Calculated mean nearest-neighbour distance and band gap of crystals of space group C2/m that contain indium

The table lists the mean nearest-neighbour distance and band gap of 16 crystals of space group C2/m that contain indium, calculated with LDA in VASP 6.6.1.

```json
[
  {"crystal": "La2Sc2InN5", "mean nearest-neighbour distance (Å)": 2.292, "band gap (eV)": 0.26},
  {"crystal": "Sc2InN3", "mean nearest-neighbour distance (Å)": 2.204, "band gap (eV)": 0.74},
  {"crystal": "InTe", "mean nearest-neighbour distance (Å)": 2.835, "band gap (eV)": 0.00},
  {"crystal": "ScGaInN3", "mean nearest-neighbour distance (Å)": 2.131, "band gap (eV)": 1.45},
  {"crystal": "Sc3GaIn2N6", "mean nearest-neighbour distance (Å)": 2.183, "band gap (eV)": 0.50},
  {"crystal": "Sc2AlIn3N6", "mean nearest-neighbour distance (Å)": 2.160, "band gap (eV)": 2.16},
  {"crystal": "In", "mean nearest-neighbour distance (Å)": 3.013, "band gap (eV)": 0.00},
  {"crystal": "InS", "mean nearest-neighbour distance (Å)": 2.519, "band gap (eV)": 0.57},
  {"crystal": "InSe", "mean nearest-neighbour distance (Å)": 2.652, "band gap (eV)": 0.45},
  {"crystal": "In2Si2O7", "mean nearest-neighbour distance (Å)": 1.714, "band gap (eV)": 3.03},
  {"crystal": "Y6AlInN8", "mean nearest-neighbour distance (Å)": 2.309, "band gap (eV)": 0.59},
  {"crystal": "Sc3Al2InN6", "mean nearest-neighbour distance (Å)": 2.101, "band gap (eV)": 1.21},
  {"crystal": "Lu3In2P5", "mean nearest-neighbour distance (Å)": 2.705, "band gap (eV)": 0.00},
  {"crystal": "Y6InBN8", "mean nearest-neighbour distance (Å)": 2.054, "band gap (eV)": 0.50},
  {"crystal": "InNiPt2", "mean nearest-neighbour distance (Å)": 2.666, "band gap (eV)": 0.00},
  {"crystal": "Al5In2", "mean nearest-neighbour distance (Å)": 2.784, "band gap (eV)": 0.00}
]
```

Crystals with a larger mean nearest-neighbour distance mostly have a smaller band gap. The tendency does not hold for Sc2InN3 and Y6InBN8. Although Sc2InN3 has the larger mean nearest-neighbour distance, 2.204 Å against 2.054 Å, its band gap of 0.74 eV is larger than the 0.50 eV of Y6InBN8.